The table lists the distance to the site's neighbours, maximum gap near the Fermi level and change in volume per atom of 7 point defects in crystals that contain indium, calculated with PBEsol in the unnamed code.

| crystal | crystal structure | defect | mean distance to neighbours (Å) | max. gap near the Fermi level (eV) | change in volume (%) |
|---|---|---|---|---|---|
| La2ScInO6 | P2_1/c | Sn-doped, cell of 40 atoms | 2.16 | 3.148 | 0.88 |
| KInP2S7 | C2 | Ge-doped, cell of 33 atoms | 2.23 | 1.868 | 0.79 |
| Ga7InP8 | I-4m2 | Ge-doped, cell of 32 atoms | 2.43 | 1.004 | 0.77 |
| InP | zinc blende | Be-doped, cell of 32 atoms | 2.22 | 0.784 | −3.31 |
| GaIn2AsP2 | Cm | Cd-doped, cell of 36 atoms | 2.54 | 0.360 | −0.29 |
| InAgS2 | I-42d | Zn-doped, cell of 32 atoms | 2.33 | 0.351 | −1.99 |
| AlGaInSb3 | Cm | Si-doped, cell of 36 atoms | 2.50 | 0.338 | −1.48 |

The maximum gap near the Fermi level ranges from 0.338 eV for Si-doped AlGaInSb3 to 3.148 eV for Sn-doped La2ScInO6. In general, a larger maximum gap near the Fermi level goes with a larger change in volume per atom in this table, although the relation does not hold for every pair. Against this tendency, the change in volume per atom of Be-doped InP (−3.31 %) is smaller than that of Si-doped AlGaInSb3 (−1.48 %), even though the maximum gap near the Fermi level of Be-doped InP (0.784 eV) is larger than that of Si-doped AlGaInSb3 (0.338 eV).